Table of calculated density and mean nearest-neighbour distance: crystals of space group Fm-3m that contain boron

Listed below are the density and mean nearest-neighbour distance of 6 crystals of space group Fm-3m that contain boron, as calculated with PBEsol in Quantum ESPRESSO. No calculation is required for the mean atomic mass, which is determined by the formula.

```
crystal,mean atomic mass (u),density (g/cm³),mean nearest-neighbour distance (Å)
Ni20Sn3B6,55,9.0,2.1311
Sc6TlSnB2,61,5.2,2.4971
Sc6InSnB2,52,4.4,2.4980
ZrB12,17,3.7,1.7580
CsB3H3,24,2.7,1.5193
KB3H3,11,1.5,1.4813
```

In most cases, the mean atomic mass is higher where the mean nearest-neighbour distance is larger. The tendency does not hold for Sc6InSnB2 and Ni20Sn3B6. With a mean nearest-neighbour distance of 2.4980 Å, Sc6InSnB2 exceeds Ni20Sn3B6 (2.1311 Å), but its mean atomic mass, 52 u, is lower than that of Ni20Sn3B6, 55 u.